# Crystals of two elements: densities

For this exercise I calculated the densities of 12 crystals of two elements with PBE, running the unnamed code, and collected the results in the table below. I did not calculate the mean atomic mass. It comes directly from the chemical formula.

```
crystal	structure	mean atomic mass (u)	density (g/cm³)
MgH	P6_3/mmc	12.7	1.657
LiF	I4cm	13.0	1.852
CaTi	P4/mmm	44.0	2.867
ScAl	CsCl type	36.0	3.096
PdB6	Fm-3m	24.5	3.783
TlB8	P6/mmm	32.3	4.983
Si2Ge3	P-3m1	54.8	5.182
ScAs4	Cmmm	68.9	5.292
SbC2	P6_3/mmc	48.6	6.150
Hg2H	F-43m	134.1	6.933
HfB	Immm	94.7	10.607
Re2Te	antifluorite	166.7	14.451
```

Of all entries, Re2Te has the highest density, at 14.451 g/cm³, and MgH the lowest, at 1.657 g/cm³. A higher density tends to come with a higher mean atomic mass here, although the pattern is not strict.

Not every pair fits. The mean atomic mass of PdB6 is lower than that of CaTi (24.5 u against 44.0 u), although the density of PdB6 is higher (3.783 g/cm³ against 2.867 g/cm³). The atoms in CaTi are heavier than those in PdB6, yet CaTi is less dense. The larger volume per atom accounts for this: 25.5 Å³ against 10.7 Å³, and density is simply mean atomic mass over volume per atom.